This entry collects the density and mean nearest-neighbour distance of 10 crystals of space group P-4m2 that contain phosphorus. The values are results of WC calculations performed with GPAW. The values of mean atomic mass are taken from the formula of each crystal and were not calculated.

```
crystal	density (g/cm³)	mean atomic mass (u)	mean nearest-neighbour distance (Å)
AlBP2	2.633	25	2.112
AlB3P4	2.812	23	2.031
Al2AsP	3.062	40	2.401
GaAlP2	3.206	40	2.370
Al3GaAs2P2	3.466	45	2.406
AlGa3P4	3.632	45	2.371
GaBP2	3.759	36	2.112
AlIn3P4	4.290	62	2.480
Ga2AsP	4.681	61	2.405
In2AsP	5.218	84	2.574
```

The mean nearest-neighbour distance ranges from 2.031 Å for AlB3P4 to 2.574 Å for In2AsP. In general, a larger mean nearest-neighbour distance is accompanied by a higher mean atomic mass, though the relation is not strict. The tendency does not hold for Al2AsP and AlGa3P4. With a mean nearest-neighbour distance of 2.401 Å, Al2AsP lies above AlGa3P4 at 2.371 Å, yet the mean atomic mass of Al2AsP is lower, with 40 u against 45 u.